Values of elastic constant C12, Young's modulus, elastic constant C11 and minimum optical phonon frequency for 17 crystals of space group I4/mmm follow. They were calculated with PBEsol in the unnamed code.

```
crystal,C12 (GPa),Young's modulus (GPa),C11 (GPa),min. optical phonon at Γ (cm⁻¹)
Ba2HfSe4,21,66.3,112.8,-34
NaLi4F5,30,104.6,117.5,106
Li4CuF5,66,55.6,132.6,-92
Sc2GaC2,73,225.4,243.6,133
Al4Co2CuRu,95,260.3,319.8,148
ZrH2,98,92.8,242.3,1069
Hf4CN3,111,451.1,614.5,116
Zr4CN3,112,421.9,568.6,159
Ni8W,116,272.4,420.2,152
AlPd8,119,155.4,300.2,112
VRh8,119,419.7,533.0,143
Ti3VC4,127,492.6,591.4,271
Al3Mo2,148,168.2,179.8,139
Ta8Co,156,193.2,320.0,87
W3Si4,164,452.0,412.1,128
V7Ir,198,218.1,328.7,151
NiAgRu2,217,219.9,344.0,147
```

- The highest Young's modulus belongs to Ti3VC4, at 492.6 GPa. The lowest Young's modulus belongs to Li4CuF5, at 55.6 GPa.
- Where the elastic constant C11 is higher, the Young's modulus is mostly higher as well.
- The trend does not hold for Ta8Co and Sc2GaC2. Ta8Co has the higher elastic constant C11, 320.0 GPa against 243.6 GPa, but its Young's modulus is lower, 193.2 GPa against 225.4 GPa.
- The elastic constant C11 hardly separates Ni8W (420.2 GPa) from W3Si4 (412.1 GPa), while the Young's modulus does, at 272.4 GPa and 452.0 GPa.
- Averaged over the 4 crystals that contain carbon, the Young's modulus is 397.8 GPa. Over the others it is 206.0 GPa.

The table gives imaginary frequencies as negative values. Any such value means that the structure is not stable in this form.